### Calculated volume per atom, formation energy and density of crystals that contain zirconium

The volume per atom, formation energy and density shown here for 10 crystals that contain zirconium are calculated values. CP2K was used, with LDA as the method. Mean atomic masses are taken from the formulas and are not results of the calculations.

```
crystal      structure  volume per atom (Å³)  formation energy (eV/atom)  density (g/cm³)  mean atomic mass (u)
ZrSn3O8          I-42m                  11.1                       −2.26             7.16                    48
ZrI5              Cmcm                  35.7                       −1.08             5.63                   121
ZrSe2         fluorite                  22.5                       −1.08             6.13                    83
ZrCr2MoN4         P3m1                   9.2                       −1.06             7.86                    43
ZrMo3N4           Cmmm                  10.1                       −0.93             8.91                    54
Zr10AlGaSn6      P-31m                  20.3                       −0.71             7.81                    96
KNaZrN2          P-4m2                  18.5                       −0.70             3.25                    36
ZrSiGe            F222                  16.6                       −0.61             6.41                    64
ZrSnSe4            I-4                  28.9                       −0.56             5.04                    88
Zr2Al         P6_3/mmc                  19.4                       −0.39             5.98                    70
```

Of all crystals in the table, KNaZrN2 has the lowest density (3.25 g/cm³) and ZrMo3N4 the highest (8.91 g/cm³). A tendency can be seen for the volume per atom to be smaller in crystals whose density is higher. An exception is found for ZrSe2 and KNaZrN2: the density of ZrSe2 is higher (6.13 g/cm³ against 3.25 g/cm³), yet its volume per atom is larger (22.5 Å³ against 18.5 Å³). For ZrSe2 and KNaZrN2, the ordering in density is set by the atomic masses. The atoms of ZrSe2 are heavier on average (83 u against 36 u), and this outweighs its larger volume per atom, since density is the ratio of the two. Another exception is given by Zr10AlGaSn6 and ZrSiGe. The higher density is found for Zr10AlGaSn6 (7.81 g/cm³ against 6.41 g/cm³), but its volume per atom of 20.3 Å³ is larger than the 16.6 Å³ of ZrSiGe. Why Zr10AlGaSn6 is the denser of the two, despite having the larger volume per atom, is explained by its heavier atoms. Its mean atomic mass is 96 u, compared with 64 u for ZrSiGe. Density is mean atomic mass over volume per atom, so the mass difference decides the result. ZrCr2MoN4 and Zr10AlGaSn6 have nearly the same density (7.86 g/cm³ and 7.81 g/cm³) but clearly different volume per atom values (9.2 Å³ and 20.3 Å³).